This table holds calculated density, mean nearest-neighbour distance and formation energy for 16 crystals of space group P-3m1. The method is MACE-MPA-0, and the program is MACE. The mean atomic mass is derived from the formula alone.

```
crystal     density (g/cm³)  mean nearest-neighbour distance (Å)  mean atomic mass (u)  formation energy (eV/atom)
Zr2HfO6                7.49                                2.208                    51                      −3.521
La2LuAl3O9             7.02                                2.031                    45                      −3.396
YbYAl2O6               5.68                                1.944                    41                      −3.118
Sr3Zr2RuO9             5.47                                2.205                    46                      −2.884
LaAlO3                 5.59                                2.122                    43                      −2.847
Li2AlGaO4              3.39                                1.834                    22                      −2.251
ScTlCu2O4              6.32                                1.937                    55                      −1.599
Ga3InCu4O8             5.99                                1.917                    44                      −1.385
Li6Br3N                2.94                                2.368                    30                      −1.153
NaCrS2                 3.15                                2.549                    35                      −0.930
Ti4In2BO               6.10                                2.356                    56                      −0.888
Pb3Se2S                7.69                                3.067                   135                      −0.564
MgCu2SiS4              3.25                                2.214                    38                      −0.381
Pt3SnTe8               8.83                                2.753                   144                      −0.362
Cs2PtC2                5.35                                2.258                    97                      −0.131
AlAuTe2                7.86                                2.914                   120                      −0.129
```

A larger mean nearest-neighbour distance tends to go with a higher formation energy. Zr2HfO6 and Ga3InCu4O8 break the pattern. The mean nearest-neighbour distance of Zr2HfO6 is larger (2.208 Å against 1.917 Å), but its formation energy is lower (−3.521 eV/atom against −1.385 eV/atom). Of all entries, AlAuTe2 has the highest formation energy (−0.129 eV/atom) and Zr2HfO6 the lowest (−3.521 eV/atom). YbYAl2O6 and Ga3InCu4O8 have nearly the same mean nearest-neighbour distance (1.944 Å and 1.917 Å) but clearly different formation energies (−3.118 eV/atom and −1.385 eV/atom). Mean formation energy: −2.432 eV/atom for the 9 crystals that contain oxygen, −0.521 eV/atom for the rest.

Calculations of this kind leave open whether all these crystals can be made. Some of them exist only on paper.